The outward shift of the neighbours, defect formation energy and maximum shift of a host atom of 11 point defects in crystals that contain arsenic were computed with PET-OMat-S in UPET 0.3.1. The table collects the results.

| crystal | crystal structure | defect | mean outward shift of neighbours (Å) | defect formation energy (eV) | max. shift of a host atom (Å) |
|---|---|---|---|---|---|
| Al2Ga2Sb3As | Pm | Ga-on-Sb antisite (site 1 of 3), cell of 32 atoms | -0.15 | 1.491 | 0.245 |
| Ga5InAs6 | P3m1 | In-on-Ga antisite (site 3 of 5), cell of 36 atoms | 0.13 | 0.277 | 0.136 |
| Al5As2PN2 | R3m | Al vacancy (site 5 of 5), cell of 29 atoms | -0.31 | 2.531 | 0.345 |
| TaSiAs | P4/nmm | Si vacancy, cell of 23 atoms | -0.02 | 2.219 | 0.093 |
| AlInAsP | Pmm2 | Al vacancy, cell of 31 atoms | -0.23 | 4.059 | 0.354 |
| AlIn5SbAs3P2 | P1 | P vacancy (next to 1 Al and 3 In), cell of 35 atoms | -0.11 | 2.479 | 0.372 |
| InAs | wurtzite | As-on-In antisite, cell of 36 atoms | -0.04 | 0.920 | 0.047 |
| Ga3Sb2As | I-4m2 | Sb-on-Ga antisite (next to 4 Sb), cell of 30 atoms | 0.23 | 1.631 | 0.229 |
| Al5GaAs6 | Cm | As vacancy (site 4 of 6), cell of 35 atoms | -0.17 | 3.382 | 0.206 |
| Al2Ga2AsN3 | P3m1 | Ga-on-As antisite, cell of 32 atoms | -0.02 | -0.574 | 0.130 |
| Sb2As2Te3Se3 | – | As-on-Se antisite (next to 1 Sb), sheet, cell of 30 atoms | 0.04 | 0.915 | 0.268 |

The outward shift of the neighbours ranges from -0.31 Å for the Al vacancy in Al5As2PN2 to 0.23 Å for the Sb-on-Ga antisite in Ga3Sb2As. Where the defect formation energy is higher, the outward shift of the neighbours is usually smaller. An exception is the Sb-on-Ga antisite in Ga3Sb2As. Its defect formation energy is higher than that of the Ga-on-As antisite in Al2Ga2AsN3 (1.631 eV against -0.574 eV), but its outward shift of the neighbours is larger: 0.23 Å against -0.02 Å. A second deviation occurs for the Si vacancy in TaSiAs and the Ga-on-Sb antisite in Al2Ga2Sb3As. Although the defect formation energy of the Si vacancy in TaSiAs is higher (2.219 eV against 1.491 eV), its outward shift of the neighbours is larger (-0.02 Å against -0.15 Å). The 6 crystals that contain aluminium have a mean outward shift of the neighbours of -0.17 Å. The others have a mean of 0.07 Å.

All defects are neutral, and their energies refer to exchange of atoms with the pure elements.